## Table of mean nearest-neighbour distances: crystals that contain titanium

For 11 crystals that contain titanium we have calculated the mean nearest-neighbour distances with PBE, and the runs were done in SIESTA 5.4.2. The results are tabulated below. Mean atomic masses are worked out from the formulae alone and are not part of the computed results.

```json
[
  {"crystal": "TiWC (I-4m2)", "mean atomic mass (u)": 81, "mean nearest-neighbour distance (Å)": 2.065},
  {"crystal": "Ti2TaNbCo8 (R3m)", "mean atomic mass (u)": 70, "mean nearest-neighbour distance (Å)": 2.470},
  {"crystal": "Ti2NbGe6 (C222)", "mean atomic mass (u)": 69, "mean nearest-neighbour distance (Å)": 2.692},
  {"crystal": "TiWN2 (Imm2)", "mean atomic mass (u)": 65, "mean nearest-neighbour distance (Å)": 2.145},
  {"crystal": "TiBiO3 (R-3c)", "mean atomic mass (u)": 61, "mean nearest-neighbour distance (Å)": 2.117},
  {"crystal": "PbTiO3 (P4mm)", "mean atomic mass (u)": 61, "mean nearest-neighbour distance (Å)": 2.008},
  {"crystal": "BaTi2PbO6 (R3m)", "mean atomic mass (u)": 54, "mean nearest-neighbour distance (Å)": 2.039},
  {"crystal": "Sr2HfTiO6 (Amm2)", "mean atomic mass (u)": 50, "mean nearest-neighbour distance (Å)": 2.090},
  {"crystal": "La2ScTiO6 (Fm-3m)", "mean atomic mass (u)": 47, "mean nearest-neighbour distance (Å)": 2.147},
  {"crystal": "ZrTi3Si4 (Pmmm)", "mean atomic mass (u)": 43, "mean nearest-neighbour distance (Å)": 2.658},
  {"crystal": "HfTi5N6 (P-6m2)", "mean atomic mass (u)": 42, "mean nearest-neighbour distance (Å)": 2.153}
]
```

Sorting by mean atomic mass does not bring the mean nearest-neighbour distance into any recognisable order here.

A caution: some of these crystals exist only on paper, and calculations like these cannot show whether they can be made.